A table of point defects in crystals that contain indium with their maximum shift of a host atom, outward shift of the neighbours and defect formation energy

The following table collects the maximum shift of a host atom, outward shift of the neighbours and defect formation energy for 14 point defects in crystals that contain indium. Every entry comes from a calculation with PET-OMat-S+D3(BJ) in UPET.

```
crystal	crystal structure	defect	max. shift of a host atom (Å)	mean outward shift of neighbours (Å)	defect formation energy (eV)
AlIn3P4	Pmm2	Al-on-In antisite (site 1 of 2), cell of 32 atoms	0.153	-0.152	-0.733
GaIn3Se3S	P3m1	In-on-Se antisite (site 3 of 3), cell of 32 atoms	0.168	-0.091	2.540
Al2InN3	Cmc2_1	In-on-Al antisite (site 1 of 2), cell of 24 atoms	0.232	0.186	3.361
In4AsP3	P-43m	As vacancy, cell of 31 atoms	0.255	-0.255	2.134
Al2Ga3In3N8	Cm	Ga vacancy (site 2 of 3), cell of 31 atoms	0.263	0.192	6.981
InAs	zinc blende	As vacancy, cell of 31 atoms	0.268	-0.268	1.859
InS	R3m	S vacancy (site 1 of 2), cell of 27 atoms	0.320	-0.293	2.445
AlGa2InO6	R3	In vacancy, cell of 39 atoms	0.347	0.084	7.954
GaInSe2	–	Se vacancy (next to 3 In), sheet, cell of 35 atoms	0.347	-0.302	1.835
Al2GaIn2P5	Cm	P vacancy (next to 2 Al and 2 Ga), cell of 29 atoms	0.348	-0.144	3.662
Al3InAs4	R3m	In vacancy, cell of 31 atoms	0.503	-0.445	2.800
AlGaIn4Sb6	Pm	In vacancy (site 4 of 4), cell of 23 atoms	0.524	-0.350	2.131
GaInSeS	P3m1	In vacancy (next to 1 Ga and 3 S), cell of 31 atoms	0.651	-0.079	3.170
Ga3InSe2S2	P3m1	S-on-In antisite, cell of 32 atoms	0.807	-0.025	2.090
```

Reading down the maximum shift of a host atom column, the S-on-In antisite in Ga3InSe2S2 has the largest value at 0.807 Å, and the Al-on-In antisite in AlIn3P4 has the smallest at 0.153 Å. If we sort the crystals by outward shift of the neighbours, the maximum shift of a host atom values come out in no recognisable order.

We treat the defects as neutral and take the energies for atoms exchanged with the pure elements.